Calculated effective electron mass and mean nearest-neighbour distance of sheets that contain antimony

We calculated the effective electron mass and mean nearest-neighbour distance of 11 sheets that contain antimony with PBE, using VASP 6.6.1. The results are collected in the table.

| crystal | electron mass (mₑ) | mean nearest-neighbour distance (Å) |
|---|---|---|
| Bi2Sb4Te9 | 0.09 | 3.0538 |
| BiSb5Te9 | 0.10 | 3.0523 |
| GeSb2Te3Se | 0.10 | 2.9549 |
| MnBiSbTe4 | 0.10 | 2.9792 |
| SnSb2Te2Se2 | 0.10 | 2.9272 |
| GeSb2Te2Se2 | 0.10 | 2.8751 |
| Bi3SbTe3S3 | 0.11 | 2.9214 |
| Bi5SbSe9 | 0.12 | 2.8849 |
| Bi3Sb3Se8S | 0.12 | 2.8379 |
| Bi5SbS9 | 0.16 | 2.7484 |
| SnSb2Te2S2 | 0.28 | 2.8936 |

Of the crystals in the table, Bi2Sb4Te9 has the largest mean nearest-neighbour distance (3.0538 Å) and Bi5SbS9 the smallest (2.7484 Å). Crystals with a larger effective electron mass mostly have a smaller mean nearest-neighbour distance. The tendency does not hold for Bi3SbTe3S3 and GeSb2Te2Se2. With 0.11 mₑ against 0.10 mₑ, Bi3SbTe3S3 has the larger effective electron mass, but with 2.9214 Å against 2.8751 Å, its mean nearest-neighbour distance is larger.